Results for crystals of space group Cm: formation energy and Young's modulus

The table lists the formation energy and Young's modulus of 10 crystals of space group Cm, calculated with PET-OMat-S in UPET 0.3.1.

```
crystal      formation energy (eV/atom)  Young's modulus (GPa)
Hf5P2CN2                         -1.226                  258.7
YAl2GaN4                         -1.072                  161.8
Be3Cd3SeS5                       -0.703                   70.7
ZnBe2CdSe4                       -0.689                   80.8
Hf2Ti3B2C3                       -0.650                  309.2
SnPb5Se3S3                       -0.533                   53.6
Al2Ga2SbAs3                      -0.330                   90.0
NiPd2RuSi8                       -0.291                   54.4
Ta5NbW6                          -0.064                  193.4
TaNbBi2                           0.501                   86.4
```

Across the table, the formation energy ranged from -1.226 eV/atom for Hf5P2CN2 to 0.501 eV/atom for TaNbBi2. In this set, the Young's modulus did not follow the formation energy in any clear way.